This table holds calculated maximum gap near the Fermi level, defect formation energy, outward shift of the neighbours and maximum shift of a host atom for 12 nitrogen vacancies in crystals that contain nitrogen. The calculations used PBE as implemented in VASP.

```
crystal     crystal structure                                               defect  max. gap near the Fermi level (eV)  defect formation energy (eV)  mean outward shift of neighbours (Å)  max. shift of a host atom (Å)
Sc3AlInN5                  Cm            N vacancy (site 3 of 5), cell of 29 atoms                               0.664                           2.7                                 0.070                          0.292
Sc2InN3                I4/mmm  N vacancy (next to 1 In and 5 Sc), cell of 29 atoms                               0.390                           2.8                                 0.056                          0.323
Si4GeSnN8                 R3m  N vacancy (next to 1 Ge and 3 Si), cell of 27 atoms                               0.490                           3.3                                 0.039                          0.093
ScInN2                   R-3m                          N vacancy, cell of 27 atoms                               1.486                           2.6                                 0.021                          0.130
Si2GeN4                  Imma  N vacancy (next to 2 Ge and 2 Si), cell of 27 atoms                               0.896                           3.6                                 0.004                          0.150
AlGaIn2N4               I-42m                          N vacancy, cell of 31 atoms                               1.277                           2.3                                -0.005                          0.188
Si5GeN8                  R-3m  N vacancy (next to 1 Ge and 3 Si), cell of 27 atoms                               0.844                           4.0                                -0.014                          0.228
AlGa3In2N6               P3m1            N vacancy (site 2 of 6), cell of 35 atoms                               0.724                           2.6                                -0.014                          0.301
Al5GaN6                    R3            N vacancy (site 4 of 4), cell of 47 atoms                               2.630                           5.2                                -0.032                          0.075
Al2GaN3                    Cm            N vacancy (site 6 of 6), cell of 23 atoms                               2.113                           5.0                                -0.032                          0.144
Al3Ga2InN6                 Cm            N vacancy (site 3 of 6), cell of 23 atoms                               1.652                           4.0                                -0.038                          0.161
ZnGeAsN                  P3m1                          N vacancy, cell of 35 atoms                               0.271                           0.1                                -0.474                          0.618
```

In most cases, the maximum shift of a host atom is smaller where the maximum gap near the Fermi level is larger. The N vacancy in AlGaIn2N4 has a larger maximum gap near the Fermi level than the N vacancy in Si4GeSnN8 (1.277 eV against 0.490 eV). Its maximum shift of a host atom is nevertheless larger: 0.188 Å against 0.093 Å. The N vacancy in ZnGeAsN has the largest maximum shift of a host atom in the table (0.618 Å), and the N vacancy in Al5GaN6 has the smallest maximum shift of a host atom (0.075 Å).